**Table of maximum atomic spin moment and maximum gap near the Fermi level for point defects in crystals that contain calcium**

The 13 point defects in crystals that contain calcium in this table are compared by maximum atomic spin moment and maximum gap near the Fermi level. The calculations used HSE06 and were run in the unnamed code. All calculations used structures previously relaxed with r2SCAN.

| crystal | crystal structure | defect | max. spin moment of an atom (μB) | max. gap near the Fermi level (eV) |
|---|---|---|---|---|
| CaF2 | fluorite | 6.25% K | 0.08 | 9.1 |
| Ca2VO3 | C2/m | Ca vacancy, cell of 47 atoms | 2.37 | 1.9 |
| CaMoO4 | I4_1/a | V-doped, cell of 48 atoms | 0.25 | 3.8 |
| Ca2SnO4 | Pbam | Ga-doped, cell of 56 atoms | 0.25 | 4.0 |
| CaGa2O4 | spinel | Ca vacancy, cell of 27 atoms | 0.49 | 1.9 |
| CaWO4 | I4_1/a | Bi-doped, cell of 48 atoms | 0.19 | 4.3 |
| CaO2 | C2/c | Na-doped, cell of 54 atoms | 0.16 | 4.7 |
| CaSO4 | Cmcm | In-doped, cell of 48 atoms | 0.30 | 3.6 |
| Ba2CaMoO6 | I4/m | Ba vacancy, cell of 29 atoms | 0.71 | 1.7 |
| CaFe2Si4O12 | C2 | N-doped, cell of 38 atoms | 4.08 | 2.2 |
| Ba2CaWO6 | I4/m | K-doped, cell of 30 atoms | 0.09 | 4.0 |
| CaGe2O5 | Pbam | In-doped, cell of 32 atoms | 0.32 | 3.5 |
| Ca2Ga2O5 | Ima2 | Zn-doped, cell of 36 atoms | 0.19 | 3.0 |

With some exceptions, the crystals with larger maximum gaps near the Fermi level are those with smaller maximum atomic spin moments. The tendency does not hold for V-doped CaMoO4 and Zn-doped Ca2Ga2O5. The maximum gap near the Fermi level of V-doped CaMoO4, 3.8 eV, is larger than that of Zn-doped Ca2Ga2O5, 3.0 eV, but its maximum atomic spin moment, 0.25 μB, is larger than the 0.19 μB of Zn-doped Ca2Ga2O5. The tendency is also broken by N-doped CaFe2Si4O12 and the Ba vacancy in Ba2CaMoO6. Although the maximum gap near the Fermi level of N-doped CaFe2Si4O12 is larger, at 2.2 eV against 1.7 eV, its maximum atomic spin moment of 4.08 μB is larger than the 0.71 μB of the Ba vacancy in Ba2CaMoO6.